For 9 point defects in crystals that contain zinc, the table gives the gap between filled and empty levels, maximum shift of a host atom and defect formation energy as we calculate them with PBEsol, using the unnamed code.

```
crystal    crystal structure                                               defect  gap between filled and empty levels (eV)  max. shift of a host atom (Å)  defect formation energy (eV)
ZnS                      R3m     S-on-Zn antisite (site 5 of 5), cell of 30 atoms                                      1.11                          0.215                          5.43
Mg2ZnO3                P-3m1           O vacancy (next to 6 Mg), cell of 23 atoms                                      1.07                          0.014                          6.71
MgZnCdO3                  Cm                    Zn interstitial, cell of 37 atoms                                      0.00                          0.340                          2.42
Mg3ZnO4                 Cmmm    Zn-on-Mg antisite (site 2 of 2), cell of 32 atoms                                      3.09                          0.022                          2.82
Zn3TeSeS                P3m1                     S interstitial, cell of 37 atoms                                      0.25                          0.935                          1.24
Zn2CdO3               P6_3mc  O vacancy (next to 3 Cd and 1 Zn), cell of 47 atoms                                      0.30                          0.290                          2.00
Zn5Te3S2                 R3m                     H interstitial, cell of 31 atoms                                      0.00                          0.543                          1.44
Zn4SeS3                P-43m                          S vacancy, cell of 31 atoms                                      1.83                          0.318                          3.83
Zn2CdTe2S                 Cm                          S vacancy, cell of 35 atoms                                      1.06                          0.887                          2.94
```

Sorting the rows by defect formation energy shows that the gap between filled and empty levels mostly grows along with it, so a higher defect formation energy tends to mean a larger gap between filled and empty levels. The tendency does not hold for the O vacancy in Mg2ZnO3 and the Zn-on-Mg antisite in Mg3ZnO4. Although the O vacancy in Mg2ZnO3 has the higher defect formation energy of the two, 6.71 eV against 2.82 eV, its gap between filled and empty levels of 1.07 eV is smaller than the 3.09 eV of the Zn-on-Mg antisite in Mg3ZnO4. All defects here are neutral. Their energies assume that atoms are exchanged with the pure elements.